Computed surface energy and ionisation energy of films that contain nitrogen

In the following table you will find 16 films that contain nitrogen together with their surface energy and ionisation energy. All of these numbers were calculated with r2SCAN+D3(BJ)-ATM in the unnamed plane-wave code.

```
crystal,crystal structure,film,surface energy (J/m²),ionisation energy (eV)
CsCSN(100),Pnma,12.3 Å,0.191,5.778
YSc2N3(001),Cmcm,9.3 Å,1.316,3.407
SiGeN2O(001),P2_1,4.8 Å,1.759,6.678
Sc3AlN4(11-20),R-3m,4.6 Å,3.411,3.442
AlGa4InN6(010),Cm,4.9 Å,2.109,5.899
Sc3InN4(110),P4/mmm,6.8 Å,1.427,4.021
ScAlN2(110),P4/mmm,10.7 Å,1.323,3.737
Al2GaInN4(100),I-4,6.8 Å,3.057,5.059
HC2N3(110),Cmc2_1,3.9 Å,0.433,6.640
ScInN2(110),P4/mmm,4.6 Å,1.260,3.833
MgGeN2(100),Pna2_1,11.0 Å,2.011,4.985
InN(10-10),wurtzite,9.2 Å,1.569,5.205
YScInN3(010),Imm2,4.7 Å,1.177,3.875
Ca2NCl(11-20),R-3m,7.2 Å,1.174,2.923
Sc4InN5(110),I4/mmm,6.8 Å,1.456,3.929
NbN(110),I4_1md,17.5 Å,3.233,2.855
```

Of all the crystals here, Sc3AlN4(11-20) has the highest surface energy (3.411 J/m²), while CsCSN(100) has the lowest (0.191 J/m²). Knowing the surface energy of a crystal in this table tells me little about its ionisation energy. Of the crystals in the table, 4 contain aluminium. Their mean surface energy is 2.475 J/m², while the others average 1.417 J/m².